For 8 crystals of space group R3m that contain bismuth, the shear modulus, transverse speed of sound and Poisson's ratio were calculated with PBEsol in the unnamed code. The values are collected in the following table.

| crystal | shear modulus (GPa) | transverse speed of sound (km/s) | Poisson's ratio |
|---|---|---|---|
| BiSb7 | 25.2 | 1.9 | 0.2529 |
| GaInBiAs | 22.0 | 1.8 | 0.2998 |
| AlGaBi2 | 21.4 | 1.8 | 0.2844 |
| Ga4CdBi4S | 21.9 | 1.8 | 0.2854 |
| AlCdBiTe | 18.2 | 1.7 | 0.3095 |
| GaCdBiTe | 17.8 | 1.6 | 0.3109 |
| Li4Ag2PbBi | 19.4 | 1.6 | 0.3156 |
| Tl3BiSe3 | 8.5 | 1.0 | 0.3347 |

With 0.3347, the Poisson's ratio of Tl3BiSe3 is the highest in the table. That of BiSb7, 0.2529, is the lowest. The table shows a tendency for the transverse speed of sound to be lower in crystals whose Poisson's ratio is higher.